For this exercise we take 7 crystals of three elements and tabulate their Debye temperature, mean nearest-neighbour distance, density and maximum zone-centre phonon frequency without LO shift, values that were calculated with SevenNet-l3i5 using SevenNet.

| crystal | structure | elastic Debye temperature (K) | mean nearest-neighbour distance (Å) | density (g/cm³) | max. phonon at Γ, no LO shift (cm⁻¹) |
|---|---|---|---|---|---|
| Pt3Te4Se2 | Cm | 125.7 | 2.624 | 8.87 | 169 |
| ZrMoSe8 | P422 | 199.7 | 2.575 | 5.69 | 221 |
| LiInS2 | I4_1/amd | 335.2 | 2.596 | 3.99 | 284 |
| Al2Co9Ge | P-3m1 | 366.4 | 2.519 | 7.97 | 299 |
| RuBiO3 | R3c | 296.5 | 2.129 | 9.29 | 548 |
| Hf3Ti5N8 | P-4m2 | 585.4 | 2.160 | 8.76 | 576 |
| WMoO6 | P2_1 | 402.9 | 1.829 | 5.38 | 946 |

Broadly speaking, the crystals with a higher maximum zone-centre phonon frequency without LO shift are also those with a higher Debye temperature, though the link is a tendency rather than a rule. RuBiO3 and LiInS2 go against this tendency. RuBiO3 has the higher maximum zone-centre phonon frequency without LO shift (548 cm⁻¹ against 284 cm⁻¹), yet its Debye temperature is lower: 296.5 K against 335.2 K.